A table of crystals of four elements with their bulk modulus, shear modulus and mean nearest-neighbour distance

We consider 9 crystals of four elements. Their bulk modulus, shear modulus and mean nearest-neighbour distance, given in the table, are results of EAM calculations carried out in LAMMPS 22 Jul 2025. It should be kept in mind that the mean atomic mass follows from the formula alone and is not a computed result.

```
crystal      structure  bulk modulus (GPa)  mean atomic mass (u)  shear modulus (GPa)  mean nearest-neighbour distance (Å)
TiFeNi3Pt3       P-4m2              193.43                108.13                   53                                 2.56
Fe2CoNi4Pd        C2/m              149.98                 63.98                   59                                 2.55
FeCoNi2Pt4        Pmmm              217.81                126.56                   58                                 2.60
Ti2TaCo8W         P3m1              183.48                 77.67                   64                                 2.51
CoNi3Cu8Ag4       P3m1              121.09                 73.43                   30                                 2.57
Au6Pt6WMo3        I4mm              173.23                176.50                   30                                 2.80
NiAuPdPt            Cm              193.16                139.29                   46                                 2.69
FeCoNiPt          P2/m              187.23                 92.14                   49                                 2.53
FeCo5NiPt         Immm              179.93                 75.54                   56                                 2.52
```

On the whole, crystals with a larger mean nearest-neighbour distance have a lower shear modulus. Consider, as a counterexample, FeCoNi2Pt4 and FeCoNiPt. The mean nearest-neighbour distance is 2.60 Å for FeCoNi2Pt4 and 2.53 Å for FeCoNiPt, whereas the shear modulus is 58 GPa and 49 GPa, so the shear modulus of FeCoNi2Pt4 is higher despite its larger mean nearest-neighbour distance.

Averaged over the 5 crystals that contain iron, the shear modulus is 55 GPa. For the remaining crystals the mean is 42 GPa. A comparison of TiFeNi3Pt3 and CoNi3Cu8Ag4 is instructive. Their mean nearest-neighbour distances nearly coincide, at 2.56 Å and 2.57 Å, while their shear moduli are 53 GPa and 30 GPa.

It should be borne in mind that calculations of this kind do not show whether all of these crystals can be made. Some of them exist only on paper.